### Minimum direct gap and ionisation energy of films that contain bismuth

The following table gives the minimum direct gap and ionisation energy for 12 films that contain bismuth. Every entry is the result of an HSE06 calculation performed with the unnamed code.

```
crystal           crystal structure    film  minimum direct gap (eV)  ionisation energy (eV)
BiVO4(101)                   I4_1/a   4.7 Å                      4.6                     7.6
NbBiO4(110)                  Cmc2_1   3.8 Å                      4.4                     7.9
Bi2SeO6(110)                   Ccce  10.7 Å                      4.1                     7.4
GaBiTeO6(11-20)                P312  10.4 Å                      3.7                     7.8
InBiO3(11-20)                   R3c   8.8 Å                      3.7                     6.8
Sr2ScBiO6(11-20)                R-3   5.8 Å                      3.1                     6.3
GaBiO3(001)                    Pcca  14.9 Å                      3.0                     5.4
LaBiO4(001)                    C2/c   4.1 Å                      2.6                     6.8
Bi2SO2(001)                    Pnnm   7.6 Å                      2.6                     5.4
LaBiTeO2(100)                  I4mm   8.1 Å                      2.1                     4.2
SrAgBiSe3(010)               P2_1/m   8.4 Å                      2.1                     5.7
Sr2ZnBiP(010)                P2_1/m   4.5 Å                      1.7                     4.3
```

The largest minimum direct gap in the table belongs to BiVO4(101) and the smallest to Sr2ZnBiP(010). A larger minimum direct gap goes, in most cases, with a higher ionisation energy. A counterexample: Bi2SeO6(110) (minimum direct gap 4.1 eV, ionisation energy 7.4 eV) and GaBiTeO6(11-20) (minimum direct gap 3.7 eV, ionisation energy 7.8 eV). The minimum direct gap of Bi2SeO6(110) is larger, yet its ionisation energy is lower. The mean minimum direct gap is 2.3 eV for the 3 crystals that contain strontium and 3.4 eV for all the others.